The table below lists the maximum gap near the Fermi level and maximum atomic spin moment of 9 point defects in crystals that contain caesium, all calculated with LDA in SIESTA. All structures were relaxed with PBEsol before these calculations.

| crystal | crystal structure | defect | max. gap near the Fermi level (eV) | max. spin moment of an atom (μB) |
|---|---|---|---|---|
| Cs2NiO2 | I4/mmm | Pt-doped, cell of 25 atoms | 0.88 | 1.146 |
| Cs3ZnBr5 | I4/mcm | Cu-doped, cell of 36 atoms | 3.46 | 0.372 |
| CsBr | CsCl type | Te-doped, cell of 32 atoms | 3.25 | 0.791 |
| CsCl | rock salt | Cl interstitial, cell of 33 atoms | 4.18 | 0.418 |
| Cs2Mg2I3Br3 | P-6m2 | Cu-doped, cell of 30 atoms | 2.88 | 0.324 |
| CsKAs2F12 | P-1 | 25% Si | 4.93 | 0.172 |
| Cs2HgS2 | Pbam | Ag-doped, cell of 30 atoms | 1.95 | 0.317 |
| Cs2ReCl6 | Fm-3m | Se-doped, cell of 36 atoms | 0.45 | 2.139 |
| CsKMnH6 | F-43m | Cr-doped, cell of 36 atoms | 1.87 | 2.856 |

Across the table, the maximum gap near the Fermi level ranges from 0.45 eV for Se-doped Cs2ReCl6 to 4.93 eV for CsKAs2F12 with 25% Si. On the whole, crystals with a larger maximum atomic spin moment tend to have a smaller maximum gap near the Fermi level, although the trend is not without exceptions. The Cl interstitial in CsCl and Ag-doped Cs2HgS2 run against this tendency. Although the maximum atomic spin moment of the Cl interstitial in CsCl is larger, 0.418 μB as against 0.317 μB, its maximum gap near the Fermi level (4.18 eV) is larger than that of Ag-doped Cs2HgS2 (1.95 eV).